Listed are 8 films that contain phosphorus with their electron affinity, band gap and ionisation energy, each calculated with PBEsol in SIESTA. The crystal structures had been relaxed beforehand with PBE.

```
crystal            crystal structure    film  electron affinity (eV)  band gap (eV)  ionisation energy (eV)
Al5P3N2(11-20)                   R3m   3.6 Å                     3.5           1.96                     5.5
Ga2In3AsP4(11-20)                R3m   4.1 Å                     3.5           1.83                     5.4
MgSiP2(010)                   Pna2_1   8.1 Å                     3.9           1.56                     5.4
GaP(110)                 zinc blende  11.7 Å                     4.1           1.12                     5.2
GaAlP2(11-20)                   P3m1   5.8 Å                     4.5           1.11                     5.7
HgSnPN(11-20)                   P3m1   7.9 Å                     4.3           0.71                     5.0
Al3InSb2P2(010)                   Cm   6.3 Å                     4.8           0.30                     5.1
InBPN(11-20)                     R3m  10.2 Å                     4.4           0.27                     4.6
```

At the extremes of ionisation energy stand GaAlP2(11-20) with 5.7 eV and InBPN(11-20) with 4.6 eV. On the whole, the ionisation energy rises with the band gap, though not in every case. An exception is Ga2In3AsP4(11-20): its band gap is larger than that of GaAlP2(11-20) (1.83 eV against 1.11 eV), yet its ionisation energy is lower (5.4 eV against 5.7 eV).